### Density and volume per atom of crystals that contain aluminium from calculation

Calculations with PET-OMat-S in UPET supply the density and volume per atom of 7 crystals that contain aluminium, and the table collects the results. The mean atomic mass requires no calculation of the crystal at all, since it follows from the formula.

```
crystal       structure  density (g/cm³)  mean atomic mass (u)  volume per atom (Å³)
AlGaIn2Se3S3         P1             4.89                    66                22.379
Al2In2As3N           Pm             4.94                    65                21.936
Al6CoAg           P-6m2             4.25                    41                16.060
Al3Cu2             R-3m             4.86                    42                14.229
Al3Ni2Cu3         P-6m2             6.12                    49                13.186
Ti5TaAl2C4         P3m1             5.61                    44                12.890
Sc2AlInN4          Pmm2             5.33                    36                11.211
```

AlGaIn2Se3S3 stands out with a volume per atom of 22.379 Å³, the largest in the table, while the volume per atom of Sc2AlInN4, at 11.211 Å³, is the smallest. A general trend links the two properties, in that a larger volume per atom usually comes with a higher mean atomic mass. Compare Al6CoAg with Al3Ni2Cu3: Al6CoAg has the larger volume per atom, 16.060 Å³ against 13.186 Å³, while its mean atomic mass of 41 u is lower than the 49 u of Al3Ni2Cu3. Averaged over the 3 crystals that contain indium, the volume per atom comes to 18.509 Å³. The remaining crystals give a mean of 14.091 Å³.